The net spin moment per atom and mean nearest-neighbour distance given here for 11 crystals of three elements were obtained by calculation, with PBE as the method and VASP as the code. While the other values are calculated, the mean atomic mass is simply obtained from the chemical formula.

```
crystal                    mean atomic mass (u)  net moment per atom (μB)  mean nearest-neighbour distance (Å)
MnCuO2 (P-1)                              37.62                       0.0                                1.868
LiNiO2 (I4_1/amd)                         24.41                       0.0                                1.923
CdCu2O3 (P3m1)                            47.92                       0.2                                2.005
LaCoO3 (cubic perovskite)                 49.17                       0.3                                2.076
SrCoO3 (cubic perovskite)                 38.91                       0.5                                2.076
Fe2Rh2N (P4/mmm)                          66.30                       1.3                                2.112
FeNiB (Cm)                                41.78                       0.7                                2.117
TlCo2S2 (I4/mmm)                          77.27                       0.4                                2.440
CaCr2S4 (spinel)                          38.90                       0.9                                2.477
FeCo2Ni (P-6m2)                           58.10                       1.6                                2.487
TaNbCo4 (P-6m2)                           84.93                       0.3                                2.501
```

- A mean net spin moment per atom of 1.2 μB is found for the 3 crystals that contain iron, and one of 0.3 μB for the remaining crystals.
- Comparing the columns shows that a larger mean nearest-neighbour distance mostly accompanies a larger net spin moment per atom, even if the pattern has exceptions.
- One exception is Fe2Rh2N compared with TaNbCo4. Although the net spin moment per atom of Fe2Rh2N is larger, at 1.3 μB against 0.3 μB, its mean nearest-neighbour distance of 2.112 Å is smaller than the 2.501 Å of TaNbCo4.